**Computed formation energy, mean nearest-neighbour distance and band gap of selected crystals that contain aluminium**

The table below lists the formation energy, mean nearest-neighbour distance and band gap of 8 crystals that contain aluminium, all calculated with PBE+D3 in SIESTA.

```
crystal	structure	formation energy (eV/atom)	mean nearest-neighbour distance (Å)	band gap (eV)
Al3InSb4	P-43m	-0.154	2.7160	0.9
Al2SbAs	P3m1	-0.295	2.5547	0.6
AlGa4SbAs4	I-4m2	-0.338	2.5105	0.3
AlGa2InAs4	P3m1	-0.343	2.5082	0.0
AlGaIn2P4	Cm	-0.359	2.4255	1.1
Al2GaAsP2	I-4m2	-0.526	2.4001	1.6
AlGaInN3	Cm	-0.728	1.9608	1.3
AlGa2InO6	R3	-2.057	1.9529	2.3
```

Looking at the mean nearest-neighbour distance, the two ends of the range are Al3InSb4 at 2.7160 Å and AlGa2InO6 at 1.9529 Å. If the table is arranged by formation energy, it is also arranged by mean nearest-neighbour distance, since the two orders match completely.